## Computed mean nearest-neighbour distance, longitudinal speed of sound and bulk modulus of selected crystals of space group F-43m

The following 12 crystals of space group F-43m were calculated with SevenNet-0+D3(BJ), using SevenNet. For each crystal the table shows the mean nearest-neighbour distance, longitudinal speed of sound and bulk modulus.

| crystal | mean nearest-neighbour distance (Å) | longitudinal speed of sound (km/s) | bulk modulus (GPa) |
|---|---|---|---|
| SiCO4 | 1.4136 | 11.63 | 197.7 |
| TiSiO4 | 1.6581 | 8.98 | 118.8 |
| HfSi5N8 | 1.8607 | 9.06 | 318.3 |
| ZrSi5N8 | 1.8634 | 9.82 | 307.5 |
| Mg4SiSnO8 | 1.8774 | 7.78 | 153.6 |
| SiGe5N8 | 1.8893 | 8.54 | 259.9 |
| Cd4SiSnO8 | 1.9557 | 5.31 | 136.1 |
| MgZnGa4O8 | 1.9895 | 6.82 | 171.1 |
| MgZnIn4O8 | 2.0817 | 5.74 | 138.4 |
| MgIn4CdO8 | 2.1434 | 5.46 | 131.2 |
| BaSrZrTiO6 | 2.1710 | 7.08 | 164.9 |
| CsRbPtI6 | 2.9845 | 1.83 | 13.1 |

- Looking at the bulk modulus column, the largest value is 318.3 GPa for HfSi5N8 and the smallest is 13.1 GPa for CsRbPtI6.
- The longitudinal speed of sound and the bulk modulus tend to go together in this table: a higher longitudinal speed of sound usually comes with a higher bulk modulus.
- Compare TiSiO4 with MgZnGa4O8. Although TiSiO4 has the higher longitudinal speed of sound (8.98 km/s versus 6.82 km/s), its bulk modulus of 118.8 GPa is lower than the 171.1 GPa of MgZnGa4O8.
- TiSiO4 and HfSi5N8 have nearly the same longitudinal speed of sound (8.98 km/s and 9.06 km/s) but clearly different bulk moduli: 118.8 GPa and 318.3 GPa.
- Averaged over the 3 crystals that contain nitrogen, the bulk modulus is 295.2 GPa. For the remaining crystals the mean is 136.1 GPa.